## Table of minimum optical phonon frequency, maximum zone-centre phonon frequency without LO shift and mean nearest-neighbour distance for crystals of two elements

The table lists the minimum optical phonon frequency, maximum zone-centre phonon frequency without LO shift and mean nearest-neighbour distance of 7 crystals of two elements, calculated with PBE in SIESTA 5.4.2.

```
crystal   structure  min. optical phonon at Γ (cm⁻¹)  max. phonon at Γ, no LO shift (cm⁻¹)  mean nearest-neighbour distance (Å)
Li3Pd    Cu3Au type                            201.2                                   439                                2.756
ZrO2       P4_2/mnm                            115.6                                   754                                2.118
TaN        wurtzite                             79.0                                   644                                1.979
InAg3    Cu3Au type                             91.3                                   150                                3.005
Al2Mo        I4/mmm                            241.8                                   308                                2.699
Cu2Pt         P-3m1                             78.6                                   249                                2.587
Ca3Cd         Fm-3m                             64.3                                   185                                3.478
```

The maximum zone-centre phonon frequency without LO shift tends to be lower where the mean nearest-neighbour distance is larger. One exception: Li3Pd has a larger mean nearest-neighbour distance than Cu2Pt (2.756 Å against 2.587 Å), while its maximum zone-centre phonon frequency without LO shift is higher (439 cm⁻¹ against 249 cm⁻¹).